Table of lattice parameter a and lattice parameter b for crystals of space group Immm that contain silicon

We calculate the lattice parameter a and lattice parameter b of 6 crystals of space group Immm that contain silicon with CHGNet 0.3.0, using the chgnet package, and collect the results in the table below.

```
crystal,a (Å),b (Å)
WMo3Si8,4.543,7.9203
LiSi,4.235,5.5191
Co2NiSi6,3.796,5.3938
ZrSi2SnO8,5.934,6.4167
CoNi2Si6,3.800,5.4257
Si2GeSnO8,5.800,6.2101
```

In most cases, a larger lattice parameter b goes together with a larger lattice parameter a. One departure is seen for WMo3Si8, whose lattice parameter b of 7.9203 Å is larger than the 6.4167 Å of ZrSi2SnO8, while its lattice parameter a of 4.543 Å is smaller than the 5.934 Å of ZrSi2SnO8. The lattice parameter a ranges from 3.796 Å for Co2NiSi6 to 5.934 Å for ZrSi2SnO8.